### Crystals of space group I4/mmm that contain bromine: calculated density and band gap

All entries in the table below, the density and band gap of 7 crystals of space group I4/mmm that contain bromine, are results of calculations with PBE performed in Quantum ESPRESSO.

```
crystal        density (g/cm³)  band gap (eV)
Li5Br4Cl                   3.2            5.1
Mg3Br4F2                   3.0            3.3
Cs2InBiBr4Cl2              4.0            0.9
Na5Br4Cl                   2.9            4.2
Zn4CBr4                    5.8            0.0
Mg4CBr4                    3.9            0.9
Hg4CBr4                    8.9            0.0
```

As a rule, crystals with a higher density tend to have a smaller band gap, though the tendency is not strict. Compare Li5Br4Cl with Mg3Br4F2. Although Li5Br4Cl has the higher density (3.2 g/cm³ versus 3.0 g/cm³), its band gap of 5.1 eV is larger than that of Mg3Br4F2, which is 3.3 eV.